This table collects LDA results for the density, volume per atom and density of states near the Fermi level of 11 crystals that contain copper. I performed the calculations with the unnamed plane-wave code.

```
crystal     structure  density (g/cm³)  volume per atom (Å³)  DOS within 0.2 eV of the Fermi level (states/eV per atom)
Al6CoCuMo        I4mm            4.465                15.717                                                      0.448
Al6CuRuMo        I4mm            4.760                16.376                                                      0.398
AlCu          WC type            5.872                12.800                                                      0.236
AlCuTe2          Amm2            6.052                23.716                                                      0.233
TiCu             R-3m            6.987                13.240                                                      1.011
Ba2CuHgO4      P4/mmm            7.352                17.018                                                      0.096
NbCu          WC type            9.015                14.410                                                      0.777
GaCu3      Cu3Au type            9.340                11.572                                                      0.280
Cu3Ag3Sn2        Pmm2           10.026                15.562                                                      0.259
Cu3Pt            P2/m           13.354                11.991                                                      0.352
Cu3Au3Bi2        Amm2           13.995                17.791                                                      0.356
```

At the upper end of the density of states near the Fermi level values lies TiCu with 1.011 states/eV per atom. At the lower end lies Ba2CuHgO4 with 0.096 states/eV per atom. Sorting the crystals by density of states near the Fermi level reveals no clear pattern in the volume per atom.